Computed volume per atom, transverse speed of sound and Poisson's ratio for crystals that contain carbon

We report here the volume per atom, transverse speed of sound and Poisson's ratio of 8 crystals that contain carbon, as calculated at the SevenNet-0+D3(BJ) level in SevenNet.

| crystal | structure | volume per atom (Å³) | transverse speed of sound (km/s) | Poisson's ratio |
|---|---|---|---|---|
| CdSe3C | R-3c | 23.064 | 1.311 | 0.41 |
| CdCS3 | R-3c | 19.765 | 1.783 | 0.40 |
| CsCdCO3F | P-6m2 | 15.912 | 1.840 | 0.37 |
| HfSi6C7 | R3m | 10.959 | 4.145 | 0.34 |
| SiCO4 | C222_1 | 10.156 | 4.530 | 0.10 |
| Si6SnC7 | R3m | 11.071 | 5.141 | 0.27 |
| SiCO4 | F-43m | 13.610 | 5.595 | 0.35 |
| Si6GeC7 | R3m | 10.519 | 5.738 | 0.27 |

Crystals with a higher Poisson's ratio generally have a larger volume per atom as well. The comparison of HfSi6C7 with Si6SnC7 runs counter to this trend. Although HfSi6C7 has the higher Poisson's ratio of the two (0.34 against 0.27), its volume per atom is smaller (10.959 Å³ against 11.071 Å³). Values of the volume per atom range from 10.156 Å³ for SiCO4 (C222_1) to 23.064 Å³ for CdSe3C.